We calculated the work function, net spin moment per atom and density of states near the Fermi level of 12 films with (10-10) faces. The method was PBE, and the program was CP2K. The results are in the table.

| crystal | crystal structure | film | work function (eV) | net moment per atom (μB) | DOS within 0.2 eV of the Fermi level (states/eV per atom) |
|---|---|---|---|---|---|
| MnZn3O4(10-10) | – | 11 Å, Mn at the surface | 3.819 | 0.62 | 0.1 |
| CrTe(10-10) | NiAs type | 10.7 Å | 4.493 | 2.00 | 0.4 |
| Ta4V2C3(10-10) | – | 8 Å, V at the surface | 3.273 | 0.38 | 0.6 |
| FeGe(10-10) | P6/mmm | 5.7 Å | 3.940 | 0.97 | 0.6 |
| Nb3Mn3As4P2(10-10) | – | 9 Å, P at the surface | 4.902 | 0.90 | 0.7 |
| NbMnAs2(10-10) | – | 9 Å, As at the surface | 4.829 | 0.90 | 0.7 |
| Nb3Mn3Bi2As4(10-10) | – | 9 Å, Bi at the surface | 4.468 | 0.94 | 0.7 |
| TaV3C2(10-10) | – | 10 Å, Ta at the surface | 3.722 | 0.00 | 0.7 |
| NbV3C2(10-10) | – | 10 Å, Nb at the surface | 3.216 | 0.00 | 0.7 |
| Nb3Mn3Sn2As4(10-10) | – | 9 Å, Sn at the surface | 4.557 | 0.86 | 0.8 |
| Ti3SeS2(10-10) | – | 8 Å, Se at the surface | 4.036 | 0.30 | 0.8 |
| Ti9Nb2(10-10) | – | 14 Å, Nb at the surface | 3.861 | 0.00 | 1.2 |

A larger work function generally went with a larger net spin moment per atom. This was a tendency, not a strict rule. An exception appeared with Nb3Mn3Sn2As4(10-10). Its work function of 4.557 eV exceeded the 3.940 eV of FeGe(10-10). Its net spin moment per atom of 0.86 μB was nonetheless smaller than that of FeGe(10-10), which was 0.97 μB. Among the crystals that contain vanadium, 3 in all, the net spin moment per atom averaged 0.13 μB. The remaining crystals averaged 0.83 μB.